Calculated effective hole mass, effective electron mass and band gap of crystals of four elements

Calculations with PBEsol in FLEUR give the effective hole mass, effective electron mass and band gap of the 11 crystals of four elements listed below. The structures used here come from an earlier relaxation with HSE06.

```
crystal     structure  hole mass (mₑ)  electron mass (mₑ)  band gap (eV)
La2ScAlO6        C2/m           1.429                 0.9            4.0
Lu2ScAlO6        C2/m           1.204                 0.5            3.8
LaYGa2O6          R32           1.633                 0.5            3.9
Lu2CdSiO6         R-3           1.983                 0.4            3.1
ScCdPS            R3m           1.729                 0.2            1.7
BeCdSi2As4        I-4           0.194                 0.2            1.1
ScTaSn2O6       Fm-3m           0.376                 0.2            1.8
Mg5HgSe2S4       P3m1           0.457                 0.2            1.2
LuMgNO         P4/mmm           0.242                 0.2            0.8
AlCdPS            R3m           0.331                 0.2            1.7
Ga2CuPS2        I-4m2           0.265                 0.1            0.4
```

In general, the band gap is larger where the effective hole mass is larger, though not in every case. Lu2CdSiO6 and La2ScAlO6 go against the tendency. With 1.983 mₑ against 1.429 mₑ, the effective hole mass of Lu2CdSiO6 is larger, while its band gap, 3.1 eV, is smaller than that of La2ScAlO6, 4.0 eV. Of all entries, Lu2CdSiO6 shows the largest effective hole mass and BeCdSi2As4 the smallest effective hole mass.